**Crystals that contain zinc compared by minimum optical phonon frequency, shear modulus, elastic constant C13 and elastic constant C12**

Here we look at 17 crystals that contain zinc. For each one, the table gives the minimum optical phonon frequency, shear modulus, elastic constant C13 and elastic constant C12, calculated with PET-MAD-S 1.6 using UPET 0.3.1.

| crystal | structure | min. optical phonon at Γ (cm⁻¹) | shear modulus (GPa) | C13 (GPa) | C12 (GPa) |
|---|---|---|---|---|---|
| Zn3Hg3Se2S4 | P3m1 | 20.6 | 19.98 | 40.7 | 46 |
| Zn3Ag3Au2 | P4mm | 60.2 | 24.46 | 85.6 | 80 |
| Zn4Te3Se | I-42m | 63.5 | 25.00 | 38.9 | 39 |
| ZnAg2SiS4 | I-4 | 28.1 | 14.90 | 54.4 | 59 |
| BaHfZn2 | P4/mmm | 64.9 | 25.01 | 40.3 | 49 |
| Zn2CdTe2Se | P3m1 | 31.2 | 19.75 | 29.6 | 29 |
| Lu6ZnPbC2 | P4/mmm | 60.8 | 66.18 | 42.5 | 43 |
| Lu6ZnInC2 | P4/mmm | 62.9 | 69.04 | 42.1 | 44 |
| Mg2Zn2HgSe5 | I-4m2 | 27.9 | 20.54 | 44.0 | 26 |
| ZnGeSe2 | R-3m | -78.1 | 33.26 | 45.3 | 51 |
| MgZn3Sb2S | P4/mmm | -151.3 | 20.77 | 22.9 | 39 |
| Zn3TeSe2 | P3m1 | 30.1 | 27.31 | 30.9 | 39 |
| Hf2ZnGeP4 | I-4 | 65.7 | 12.10 | 55.9 | 58 |
| HfZnP2 | R3m | 49.8 | 17.90 | 48.3 | 56 |
| MgZn6HgS8 | P3m1 | 19.1 | 27.23 | 43.8 | 52 |
| Zn5Te4Se | I-4 | 68.5 | 25.11 | 38.1 | 32 |
| Sr2ZnP2 | I4/mmm | 58.4 | 16.81 | 8.3 | 30 |

Crystals with a higher elastic constant C12 mostly have a higher elastic constant C13 as well. Here is one case that does not fit: the elastic constant C12 is 39 GPa for Zn4Te3Se and 26 GPa for Mg2Zn2HgSe5, while the elastic constant C13 is 38.9 GPa for Zn4Te3Se and 44.0 GPa for Mg2Zn2HgSe5, so Zn4Te3Se has the lower elastic constant C13 of the two.

If you spot a negative number among the phonon frequencies below, read it as an imaginary frequency. Imaginary frequencies mean the structure is not stable in the form shown.